Band gaps across crystals that contain cadmium

Using VASP with DD-r2SCANH, we obtained the band gaps of 17 crystals that contain cadmium, listed in the table below. The crystal structures had been relaxed with HSE06 before these calculations. The mean atomic mass column is computed from the chemical formula alone.

```
crystal,structure,mean atomic mass (u),band gap (eV)
MgCd3Se4,P-43m,84.7,2.47
CdS,P4_2/mnm,72.2,2.68
Cd4TeSeS2,I-4,90.0,1.84
MgCdSe2,P-4m2,73.7,3.07
NaCdF3,cubic perovskite,38.5,7.67
Cd2SeS,I-42d,84.0,1.98
MgCdS2,P3m1,50.2,3.83
CdSe,wurtzite,95.7,1.92
MgCdSe2,Cm,73.7,3.12
CdCu2SiS4,Pmn2_1,49.5,2.41
CdS,wurtzite,72.2,2.54
MgCd2HgSe4,I-42m,95.7,1.90
RbCdF3,cubic perovskite,51.0,8.04
CdGeP2,I-42d,61.7,1.63
Mg3CdSe4,P-43m,62.7,3.75
KCdF3,cubic perovskite,41.7,8.10
CsCdF3,cubic perovskite,60.5,7.87
```

Of all entries, KCdF3 has the largest band gap, 8.10 eV, and CdGeP2 the smallest, 1.63 eV. In most pairs of crystals, the one with the larger band gap has the lower mean atomic mass. Compare MgCd3Se4 and CdGeP2: the band gap is 2.47 eV for MgCd3Se4 and 1.63 eV for CdGeP2, while the mean atomic mass is 84.7 u and 61.7 u. Against the tendency, the mean atomic mass of MgCd3Se4 is higher. Along NaCdF3 7.67 eV, KCdF3 8.10 eV, RbCdF3 8.04 eV, CsCdF3 7.87 eV, where a single element moves down its group, the band gap shows no steady trend.